**Survey of crystals that contain iron: net spin moment per atom, formation energy and volume per atom**

This table gives calculated net spin moment per atom, formation energy and volume per atom for 19 crystals that contain iron. The method is PBE, and the program is VASP 6.6.1. Mean atomic masses are given by the formula of each crystal and are not results of the calculations.

\begin{tabular}{lrrrrr}
\hline
crystal & structure & net moment per atom (μB) & formation energy (eV/atom) & mean atomic mass (u) & volume per atom (Å³) \\
\hline
FeSi4B5 & R3m & 0.00 & 0.276 & 22.2 & 11.4 \\
FeO & rock salt & 2.00 & -0.873 & 35.9 & 10.0 \\
V2FeC2 & Pnnm & 0.19 & -0.114 & 36.4 & 9.0 \\
Fe3Ni8Si5 & Pm-3m & 0.54 & -0.310 & 48.6 & 11.2 \\
FeAgSO & R3m & 0.62 & -0.358 & 52.9 & 13.5 \\
Fe12As3P4 & P-6 & 0.73 & -0.287 & 53.6 & 11.6 \\
Fe2Ni & CdI2 type & 1.91 & 0.046 & 56.8 & 11.5 \\
KTaFeBiO6 & P4mm & 0.38 & -1.593 & 58.1 & 16.4 \\
Fe4As & P-43m & 1.78 & 0.734 & 59.7 & 15.2 \\
CrFe2As6 & P2/m & 0.22 & -0.203 & 68.1 & 15.9 \\
Fe2Co3Ag3 & Pmmm & 1.34 & 0.351 & 76.5 & 13.8 \\
LiFeNiPt & Pmmm & 0.99 & -0.195 & 79.1 & 12.6 \\
Fe2Rh8As3P2 & R-3m & 0.18 & -0.443 & 81.4 & 14.8 \\
Ti6Cd16Fe7 & Fm-3m & 0.42 & 0.213 & 85.4 & 18.5 \\
FeNiIr2C2 & P-62m & 0.49 & 0.579 & 87.2 & 10.6 \\
La2InFe2 & P4/mbm & 0.69 & -0.072 & 100.9 & 23.4 \\
La4FeSb9 & C2/m & 0.00 & -0.706 & 122.0 & 29.2 \\
Fe2NiPt3 & P2/m & 1.30 & -0.194 & 125.9 & 13.8 \\
Fe4IrPb7 & Cm & 0.00 & 0.279 & 155.5 & 22.9 \\
\hline
\end{tabular}

As a rule, though not without exceptions, a higher mean atomic mass goes with a larger volume per atom in this table. FeNiIr2C2 and KTaFeBiO6 go against the tendency. With 87.2 u against 58.1 u, the mean atomic mass of FeNiIr2C2 is higher, while its volume per atom, 10.6 Å³, is smaller than that of KTaFeBiO6, 16.4 Å³.

The trend also fails for Fe2NiPt3 relative to Ti6Cd16Fe7. Although its mean atomic mass is higher (125.9 u versus 85.4 u), Fe2NiPt3 has a volume per atom of 13.8 Å³, which is smaller than the 18.5 Å³ of Ti6Cd16Fe7. Of all entries, La4FeSb9 shows the largest volume per atom and V2FeC2 the smallest volume per atom.

Whether every crystal here can actually be made is not answered by these calculations. Some are known only on paper.